### Volume per atom and density in crystals of space group I4/mmm, calculated values

For 12 crystals of space group I4/mmm, the table gives the volume per atom and density as calculated with PBE using CP2K 2026.2.

```
crystal    volume per atom (Å³)  density (g/cm³)
KNi2Se2                    20.8            5.032
Sr2IrS2O2                  18.2            6.032
Sn4PbSe5                   28.6            6.243
Y2GaN3                     13.6            5.879
ZrSi2                      16.5            4.943
LaNi2P2                    15.7            6.714
NiCu2                      11.6            8.858
LaNi2As2                   17.8            7.596
Lu4Sb2O                    23.1            9.843
Mo                         16.1            9.890
LaPt2B2C                   13.7           11.377
Al2Fe                      12.8            4.754
```

The largest volume per atom is found for Sn4PbSe5 and the smallest for NiCu2, with 28.6 Å³ and 11.6 Å³. Across these crystals, the volume per atom gives no clear guide to the density. The mean atomic mass in u, divided by the volume per atom in Å³ and multiplied by 1.6605, gives the density in g/cm³. A near match in volume per atom (13.6 Å³ for Y2GaN3, 13.7 Å³ for LaPt2B2C) comes with a clear gap in density (5.879 g/cm³ against 11.377 g/cm³).